# Table of maximum shift of a host atom and defect formation energy for point defects in crystals that contain sulfur

The table below lists the maximum shift of a host atom and defect formation energy of 12 point defects in crystals that contain sulfur, all calculated with PET-OMat-S in UPET.

\begin{tabular}{lrrrr}
\hline
crystal & crystal structure & defect & max. shift of a host atom (Å) & defect formation energy (eV) \\
\hline
Sr4Se3S & Pm-3m & S-on-Se antisite, cell of 32 atoms & 0.05 & -0.17 \\
Cu3PS4 & Pmn2\_1 & Cu vacancy (site 1 of 2), cell of 31 atoms & 0.12 & 0.16 \\
Zn2SeS & P3m1 & Zn vacancy (site 4 of 6), cell of 47 atoms & 0.19 & 3.22 \\
ZnHgS2 & P3m1 & Hg-on-Zn antisite (site 2 of 3), cell of 36 atoms & 0.22 & 1.27 \\
NbIr2BiS8 & – & S vacancy (site 5 of 8), sheet, cell of 35 atoms & 0.38 & 0.13 \\
SnS2 & – & S vacancy, sheet, cell of 35 atoms & 0.64 & 0.98 \\
Ga2TeS2 & I4\_1md & Ga interstitial, cell of 31 atoms & 0.67 & 1.12 \\
Al5AgS8 & F-43m & Ag-on-S antisite (next to 1 Ag and 3 Al), cell of 28 atoms & 0.71 & 3.44 \\
Cd4SeS3 & P3m1 & H interstitial, cell of 33 atoms & 0.73 & 1.11 \\
CdS & rock salt & S interstitial, cell of 33 atoms & 0.98 & 1.49 \\
Zn4Te3S & P-43m & S interstitial, cell of 33 atoms & 1.03 & 0.93 \\
Na6S5O & P31m & S vacancy (site 2 of 3), cell of 35 atoms & 1.56 & 0.55 \\
\hline
\end{tabular}

Of the crystals in the table, the S vacancy in Na6S5O has the largest maximum shift of a host atom (1.56 Å) and the S-on-Se antisite in Sr4Se3S the smallest maximum shift of a host atom (0.05 Å). I could not find any clear connection between the maximum shift of a host atom and the defect formation energy in these crystals. Each defect is neutral, and its energy is counted relative to the pure elements for any atoms added or removed.